## The mean nearest-neighbour distance and formation energy of crystals that contain tellurium

The calculations cover 9 crystals that contain tellurium. They were run with PET-OMat-S in UPET. The table collects the resulting mean nearest-neighbour distance and formation energy. The mean atomic mass is not a calculated result. It follows directly from the formula.

| crystal | structure | mean atomic mass (u) | mean nearest-neighbour distance (Å) | formation energy (eV/atom) |
|---|---|---|---|---|
| Mg4Te2SeS | Cm | 57.93 | 2.5917 | −1.064 |
| HfTe | NiAs type | 153.05 | 2.9199 | −0.556 |
| Zn5Te3Se2 | R3m | 86.76 | 2.5618 | −0.546 |
| ZnSnPb6Te8 | P2/m | 153.01 | 3.1804 | −0.354 |
| Sn4PbTe5 | I4/mmm | 132.00 | 3.1959 | −0.318 |
| Ge2Sn4Te3Se3 | P2/m | 103.32 | 2.9957 | −0.276 |
| Cr2AgTe4 | spinel | 103.18 | 2.7366 | −0.210 |
| SbTe3H | R-3 | 101.11 | 2.4286 | 0.214 |
| Fe2TeC | Pmc2_1 | 62.83 | 2.0233 | 0.440 |

- The mean nearest-neighbour distance is largest for Sn4PbTe5 (3.1959 Å). It is smallest for Fe2TeC (2.0233 Å).
- The mean nearest-neighbour distance and the mean atomic mass tend to go together. A larger mean nearest-neighbour distance mostly comes with a higher mean atomic mass.
- One exception is Mg4Te2SeS against SbTe3H. Mg4Te2SeS has the larger mean nearest-neighbour distance (2.5917 Å against 2.4286 Å). Yet its mean atomic mass is lower: 57.93 u against 101.11 u.
- Likewise, compare Sn4PbTe5 with HfTe. The mean nearest-neighbour distance of Sn4PbTe5 is 3.1959 Å, and that of HfTe is 2.9199 Å. The larger mean nearest-neighbour distance belongs to Sn4PbTe5. The mean atomic mass of Sn4PbTe5 is nevertheless lower, with 132.00 u against 153.05 u.